# Formation energy and mean nearest-neighbour distance for crystals of space group P2/c

Calculations with PET-OMat-S in UPET 0.3.1 provided the formation energy and mean nearest-neighbour distance for the 15 crystals of space group P2/c in the following table.

| crystal | formation energy (eV/atom) | mean nearest-neighbour distance (Å) |
|---|---|---|
| SrCaN | -0.68 | 2.4764 |
| ScAlIn2N4 | -0.57 | 2.1703 |
| TiVSi4 | -0.52 | 2.4931 |
| Ti2Si3Ge | -0.51 | 2.5663 |
| TiSiGe | -0.47 | 2.5677 |
| Ti2SiGe3 | -0.44 | 2.6179 |
| Ti2TaGe3 | -0.25 | 2.6677 |
| CuAuPd | -0.06 | 2.6662 |
| Ag2Au2Pt | -0.05 | 2.8666 |
| FeCo | 0.00 | 2.4434 |
| Fe3Co3Ni2 | 0.01 | 2.4644 |
| GaSn2Pb2 | 0.02 | 2.9906 |
| GeSn | 0.15 | 2.7678 |
| Si4SnC | 0.26 | 2.0614 |
| SiGe | 0.32 | 2.5147 |

In this set of crystals, the formation energy does not follow the mean nearest-neighbour distance in any clear way. Although the mean nearest-neighbour distance of SrCaN (2.4764 Å) is close to that of Fe3Co3Ni2 (2.4644 Å), their formation energy differs clearly, at -0.68 eV/atom and 0.01 eV/atom. Taking only the 3 crystals that contain tin, the mean formation energy comes to 0.14 eV/atom. The remaining crystals give -0.27 eV/atom. Among these crystals, the highest formation energy belongs to SiGe, at 0.32 eV/atom, and the lowest to SrCaN, at -0.68 eV/atom.